# Lattice parameter a and elastic constant C12 of crystals of the CsCl type

The table lists lattice parameter a and elastic constant C12 for 10 crystals of the CsCl type. All values are calculated with MACE-MPA-0 in MACE.

```
crystal   a (Å)  C12 (GPa)
CaIn     3.8685       22.6
FePd     3.0618      172.5
TiAu     3.2701      124.0
InAu     3.4864       63.0
NbCo     3.0815      228.0
MnPt     3.1153      208.3
LiCu     2.9544       52.8
GdMg     3.8225       32.8
AgPb     3.6758       44.0
AlNi     2.8846      149.6
```

Lattice parameter a tends to fall as elastic constant C12 rises in this table. Against the trend, NbCo has a higher elastic constant C12 than AlNi, 228.0 GPa against 149.6 GPa, while its lattice parameter a of 3.0815 Å is larger than the 2.8846 Å of AlNi.